# Crystals of space group P6_3/mmc, calculated band gaps

Calculated values of band gaps for 13 crystals of space group P6_3/mmc follow. Method: LDA. Program: GPAW. The structures used here are those relaxed with r2SCAN+D3(BJ). The mean atomic mass is not calculated but follows from the formula.

| crystal | mean atomic mass (u) | band gap (eV) |
|---|---|---|
| TaSe2 | 113.0 | 0.0 |
| GaTe | 98.7 | 0.1 |
| Mg2SbTe2 | 85.1 | 0.0 |
| MoSe2 | 84.6 | 0.8 |
| TaS2 | 81.7 | 0.0 |
| HfS2 | 80.9 | 0.0 |
| InS | 73.4 | 0.6 |
| Mg2SbSe2 | 65.7 | 0.0 |
| NbS2 | 52.3 | 0.0 |
| BiF5 | 50.7 | 2.2 |
| SbF5 | 36.1 | 4.0 |
| AsF5 | 28.3 | 4.8 |
| PF5 | 21.0 | 7.3 |

- The band gap falls at every step down the group: PF5 7.3 eV, AsF5 4.8 eV, SbF5 4.0 eV, BiF5 2.2 eV.
- Crystals with a larger band gap mostly have a lower mean atomic mass.
- Against this, MoSe2 has a larger band gap than NbS2 (0.8 eV against 0.0 eV) but a higher mean atomic mass (84.6 u against 52.3 u).
- Another exception concerns GaTe, whose band gap of 0.1 eV is larger than the 0.0 eV of HfS2, but whose mean atomic mass of 98.7 u is higher than the 80.9 u of HfS2.